**Effective hole mass, minimum direct gap and mean nearest-neighbour distance of crystals of space group P6_3mc that contain oxygen**

Using the unnamed code with r2SCAN, we computed the effective hole mass, minimum direct gap and mean nearest-neighbour distance of 14 crystals of space group P6_3mc that contain oxygen. The results are listed in the table.

| crystal | hole mass (mₑ) | minimum direct gap (eV) | mean nearest-neighbour distance (Å) |
|---|---|---|---|
| CaHgSO | 0.48 | 1.161 | 2.3065 |
| YGaCO | 0.47 | 2.938 | 2.0559 |
| CaGaAsO | 0.23 | 2.203 | 2.1259 |
| La4MgS6O | 0.89 | 3.265 | 2.5557 |
| CaInAsO | 0.25 | 1.299 | 2.2924 |
| YInCO | 0.53 | 1.445 | 2.2239 |
| ZnO | 0.54 | 1.161 | 1.9709 |
| SrSnO3 | 2.01 | 3.043 | 2.1513 |
| YAlCO | 0.63 | 2.496 | 1.9984 |
| SrPbO3 | 2.19 | 1.878 | 2.2288 |
| Zn2GeO3 | 0.79 | 0.728 | 1.9702 |
| SrNiO3 | 4.05 | 1.921 | 2.0186 |
| CaAlAsO | 0.35 | 2.963 | 2.0759 |
| YScCO | 1.18 | 1.609 | 2.1654 |

The largest mean nearest-neighbour distance in the table was found for La4MgS6O, at 2.5557 Å, while the smallest mean nearest-neighbour distance was that of Zn2GeO3, at 1.9702 Å. I looked for a link between mean nearest-neighbour distance and minimum direct gap but found none that was clear in these data. Going down the group in the series CaAlAsO 2.0759 Å, CaGaAsO 2.1259 Å, CaInAsO 2.2924 Å, the mean nearest-neighbour distance rose each time. Although the mean nearest-neighbour distance of SrSnO3 (2.1513 Å) was very close to that of YScCO (2.1654 Å), the minimum direct gap was clearly different: 3.043 eV for SrSnO3 and 1.609 eV for YScCO.